The table lists 15 crystals of four elements with their density of states near the Fermi level and volume per atom. All values were calculated with vdW-DF-cx in SIESTA.

| crystal | DOS within 0.2 eV of the Fermi level (states/eV per atom) | volume per atom (Å³) |
|---|---|---|
| CaLi4MgSn2 (R-3m) | 0.132 | 19.9 |
| Zr2HfTa2N5 (R-3m) | 0.346 | 11.3 |
| CuAgPdSn (Pm) | 0.359 | 16.3 |
| Sr2TiRuO6 (P4/mmm) | 0.367 | 11.9 |
| K2AgPdF6 (Fm-3m) | 0.374 | 15.9 |
| Al3NiIrRu (P3m1) | 0.410 | 13.0 |
| AlIn2AuSb4 (P-4m2) | 0.426 | 32.6 |
| Ti2TaMoSi4 (Pmm2) | 0.436 | 15.0 |
| VGaAs2I2 (Cm) | 0.467 | 26.4 |
| HfMo2CN2 (P3m1) | 0.480 | 10.7 |
| KLaIrO4 (I4mm) | 0.531 | 13.8 |
| HfMoTe2S2 (P-6m2) | 0.545 | 21.9 |
| PtReTe2Se2 (Pm) | 0.555 | 23.1 |
| HfTa2SiC2 (P-3m1) | 0.590 | 13.4 |
| MnNiPdPt (Pmmm) | 0.943 | 13.4 |

The volume per atom does not follow the density of states near the Fermi level in any clear way here. Of all crystals here, AlIn2AuSb4 has the largest volume per atom. Its value is 32.6 Å³. The smallest volume per atom belongs to HfMo2CN2, with 10.7 Å³.